# Calculated density and lattice parameter c of crystals of space group P-3m1 that contain silver

For 8 crystals of space group P-3m1 that contain silver we have calculated the density and lattice parameter c with WC, using GPAW 26.7.0, and the results are collected in the following table. Unlike the other columns, the mean atomic mass is not calculated but follows from the formula alone.

| crystal | density (g/cm³) | c (Å) | mean atomic mass (u) |
|---|---|---|---|
| CuAgGe2 | 7.656 | 5.270 | 79.2 |
| In2CuAg | 8.260 | 5.301 | 100.3 |
| CuAgSn2 | 8.310 | 5.319 | 102.2 |
| CuAgSb2 | 8.190 | 5.358 | 103.7 |
| SrAg2S2 | 5.709 | 6.904 | 73.5 |
| SrAg2Se2 | 6.433 | 7.139 | 92.3 |
| SrAg2Te2 | 6.623 | 7.544 | 111.7 |
| LiAgSi2B2 | 4.005 | 7.876 | 32.1 |

Of all the crystals in the table, LiAgSi2B2 has the largest lattice parameter c, 7.876 Å, and CuAgGe2 the smallest, 5.270 Å. The lattice parameter c tends to run against the density. Crystals whose density is higher mostly show a smaller lattice parameter c, though not in every case. Exceptions exist, and CuAgSn2 and CuAgGe2 provide one. Although CuAgSn2 has the higher density of the two, 8.310 g/cm³ against 7.656 g/cm³, its lattice parameter c of 5.319 Å is larger than that of CuAgGe2, 5.270 Å. It is useful to split the table. The 4 crystals that contain copper average 5.312 Å in lattice parameter c, while the others average 7.366 Å. Along the series SrAg2S2 6.904 Å, SrAg2Se2 7.139 Å, SrAg2Te2 7.544 Å, in which a single element moves down its group, the lattice parameter c goes up with every step.